For 8 films that contain oxygen, we calculated the band gap and ionisation energy. The calculations used r2SCANh and were carried out in the unnamed code. A separate method, PBEsol, was used to relax the structures first.

```
crystal,crystal structure,film,band gap (eV),ionisation energy (eV)
La3YO6(11-20),P3m1,7.7 Å,3.924,4.68
GaInO3(100),C2/m,12.7 Å,3.296,7.54
VTlO3(010),Pbcm,11.0 Å,3.713,7.60
Cs2CuAuO2(010),C2/m,5.8 Å,1.789,2.39
HfCdO3(11-20),R3c,5.5 Å,3.384,6.67
HfSiO4(010),Cmmm,6.5 Å,3.532,8.25
InCuO2(11-20),R-3m,9.9 Å,1.221,4.94
Mg3ZnO4(110),P4/mmm,10.6 Å,3.922,5.49
```

Of all the crystals here, La3YO6(11-20) has the largest band gap, at 3.924 eV. InCuO2(11-20) has the smallest, at 1.221 eV. Knowing the ionisation energy of a crystal here says little about its band gap.